Listed below are 9 films that contain lanthanum together with their mean nearest-neighbour distance and surface energy. The values come from PET-OMat-S calculations performed in UPET 0.3.1.

| crystal | crystal structure | film | mean nearest-neighbour distance (Å) | surface energy (J/m²) |
|---|---|---|---|---|
| LaMn2Si2(101) | I4/mmm | 7.4 Å | 2.455 | 1.53 |
| LaNiPtSi2(100) | I4mm | 4.2 Å | 2.488 | 1.25 |
| NaLaO2(11-20) | R-3m | 5.4 Å | 2.336 | 1.07 |
| LaZnNi(10-10) | P-62m | 12.6 Å | 2.701 | 1.02 |
| LaPd3(111) | Cu3Au type | 9.6 Å | 2.898 | 0.97 |
| La2Ni2Sn(100) | P4/mbm | 11.2 Å | 2.707 | 0.92 |
| LaSbTe(100) | P4/nmm | 10.9 Å | 3.148 | 0.77 |
| La3In(111) | Cu3Au type | 14.7 Å | 3.485 | 0.60 |
| LaSb(001) | rock salt | 9.8 Å | 3.227 | 0.48 |

Crystals with a larger mean nearest-neighbour distance tend to have a lower surface energy, although the trend is not without exceptions. A case that does not fit is the comparison of LaMn2Si2(101) (mean nearest-neighbour distance 2.455 Å, surface energy 1.53 J/m²) with NaLaO2(11-20) (mean nearest-neighbour distance 2.336 Å, surface energy 1.07 J/m²), where the larger mean nearest-neighbour distance is accompanied by a higher surface energy. The largest mean nearest-neighbour distance in the table belongs to La3In(111) (3.485 Å), and the smallest to NaLaO2(11-20) (2.336 Å).